Computed with r2SCAN+rVV10 (VASP): maximum atomic spin moment and band gap for 10 crystals that contain titanium. The structures were relaxed with r2SCAN beforehand.

```
crystal    structure  max. spin moment of an atom (μB)  band gap (eV)
HfTiCrN3        Imm2                               2.8          0.000
HfTi2TaO8       Imm2                               0.5          0.000
Sr2TiCrO6      Fm-3m                               2.0          0.000
HfTi2MoO8       Imm2                               1.6          0.000
Y3TiO6         P-62m                               0.7          0.000
TiV2RuO6          R3                               1.9          0.205
Ti2FeNiO6         R3                               3.7          0.219
TiVO3            R3c                               2.1          0.475
TiBr2       fluorite                               1.7          1.722
La2TiNiO6      Fm-3m                               1.6          2.001
```

Mean band gap: 0.000 eV for the 3 crystals that contain hafnium, 0.660 eV for the others. Sorting by the band gap does not sort the maximum atomic spin moment in any clear way.